# Computed mean nearest-neighbour distance and lattice parameter c for crystals with the wurtzite structure

This entry gives the calculated mean nearest-neighbour distance and lattice parameter c for 9 crystals with the wurtzite structure, obtained with TPSS in VASP. The mean atomic mass listed here derives from the formula and needs no calculation.

| crystal | mean atomic mass (u) | mean nearest-neighbour distance (Å) | c (Å) |
|---|---|---|---|
| BN | 12.4 | 1.5675 | 4.225 |
| BeO | 12.5 | 1.6531 | 4.397 |
| SiC | 20.0 | 1.8866 | 5.058 |
| AlN | 20.5 | 1.8957 | 4.999 |
| HfN | 96.2 | 2.1204 | 5.611 |
| SiGe | 50.4 | 2.4161 | 6.501 |
| InP | 72.9 | 2.5726 | 6.880 |
| GeSn | 95.7 | 2.6442 | 7.094 |
| ZnTe | 96.5 | 2.6616 | 7.129 |

The mean nearest-neighbour distance ranges from 1.5675 Å for BN to 2.6616 Å for ZnTe. As a rule, the lattice parameter c is larger where the mean nearest-neighbour distance is larger, with some exceptions. Against the trend, the lattice parameter c of AlN is smaller than that of SiC, 4.999 Å against 5.058 Å, although its mean nearest-neighbour distance is larger, 1.8957 Å against 1.8866 Å.